# Computed density and volume per atom for crystals of space group P-3m1 that contain sulfur

Using PBE+D3(BJ) as implemented in GPAW, we computed the density and volume per atom of 14 crystals of space group P-3m1 that contain sulfur. The table below summarizes these values. No calculation is needed for the mean atomic mass, which follows from the formula of each crystal.

```
crystal    density (g/cm³)  volume per atom (Å³)  mean atomic mass (u)
Ta2ZnS4              7.825                 16.84                    79
ReMoS4               6.693                 16.97                    68
Ta4RuS8              7.968                 17.33                    83
NbMoS4               4.894                 17.93                    53
Ti3TaS8              4.444                 18.09                    48
TaNbS4               6.063                 18.35                    67
VPtSe2S2             6.976                 18.57                    78
Pt3SnS8              7.148                 18.59                    80
HfTi3S8              4.242                 18.87                    48
Pt2SnS6              6.775                 19.10                    78
ReTeS                9.666                 19.81                   115
WTeS                 9.246                 20.56                   114
Ga2SeS2              4.139                 22.67                    57
ZrHfSe2S2            5.941                 22.91                    82
```

Within this table, the volume per atom and the mean atomic mass show no clear relation to each other. The largest volume per atom in the table belongs to ZrHfSe2S2 (22.91 Å³), and the smallest belongs to Ta2ZnS4 (16.84 Å³). For the 3 crystals that contain selenium, the mean volume per atom comes to 21.38 Å³, against 18.40 Å³ for all others.